**Crystals with the rock-salt structure: calculated lattice parameter a and formation energy**

For 10 crystals with the rock-salt structure, the lattice parameter a and formation energy were calculated with PET-OMat-S in UPET and are given in the table.

\begin{tabular}{lrr}
\hline
crystal & a (Å) & formation energy (eV/atom) \\
\hline
BaS & 6.46 & -2.09 \\
SnPb & 6.33 & 0.14 \\
TaN & 4.42 & -0.89 \\
PtS & 5.06 & 0.06 \\
AlAs & 5.31 & -0.19 \\
GeSb & 5.83 & 0.15 \\
YS & 5.53 & -2.02 \\
TaAs & 5.27 & 0.04 \\
SnSb & 6.18 & 0.00 \\
MnAs & 5.16 & -0.11 \\
\hline
\end{tabular}

Sorting by the lattice parameter a gives no clear order in the formation energy. Crystals that contain sulfur, 3 in number, have a mean formation energy of -1.35 eV/atom, while the rest average -0.12 eV/atom. GeSb has the highest formation energy in the set, 0.15 eV/atom, while BaS has the lowest formation energy, -2.09 eV/atom.